Listed below are minimum optical phonon frequency, density and mean nearest-neighbour distance of 7 crystals of two elements. Every value was calculated with PET-OMAD-S using UPET.

| crystal | min. optical phonon at Γ (cm⁻¹) | density (g/cm³) | mean nearest-neighbour distance (Å) |
|---|---|---|---|
| VGa (P4/mmm) | 188 | 7.410 | 2.6254 |
| NiCu2 (fluorite) | 188 | 7.850 | 2.3370 |
| NiS (P4_2/mmc) | 163 | 4.986 | 2.1650 |
| ZrH (P4_2/mmc) | 145 | 6.027 | 2.0252 |
| TaTe4 (P4/mcc) | 66 | 7.960 | 2.8699 |
| CuO (P4_2/mnm) | 35 | 5.694 | 1.8949 |
| CdTe (P6_222) | 19 | 6.556 | 2.8382 |

Across the table, the minimum optical phonon frequency and the density vary without a clear connection.